Calculated values of elastic constant C44, mean nearest-neighbour distance and elastic constant C11 are given for 9 crystals of space group P-6m2. All calculations were carried out in VASP at the PBE level.

| crystal | C44 (GPa) | mean nearest-neighbour distance (Å) | C11 (GPa) |
|---|---|---|---|
| Rb3BrCl2 | 6.8 | 3.3878 | 19 |
| MgPb3 | 5.0 | 3.3166 | 54 |
| InAg3 | 23.8 | 2.9378 | 90 |
| CdPt2Sn | 48.6 | 2.7701 | 127 |
| GaInBi2O6 | 66.0 | 2.1180 | 173 |
| Ni2SbAs | 42.2 | 2.4941 | 174 |
| MgZnO2 | 81.6 | 2.0269 | 185 |
| YAlN2 | 114.8 | 2.1676 | 189 |
| Nb3CN2 | 156.7 | 2.2316 | 529 |

An inverse relation between mean nearest-neighbour distance and elastic constant C44 is observed: a larger mean nearest-neighbour distance mostly goes with a lower elastic constant C44. This does not hold for Nb3CN2 compared with GaInBi2O6. With a larger mean nearest-neighbour distance, 2.2316 Å versus 2.1180 Å, Nb3CN2 nonetheless has a higher elastic constant C44, 156.7 GPa versus 66.0 GPa. The smallest mean nearest-neighbour distance was calculated for MgZnO2, 2.0269 Å, whereas Rb3BrCl2 reaches the largest mean nearest-neighbour distance in the set, 3.3878 Å.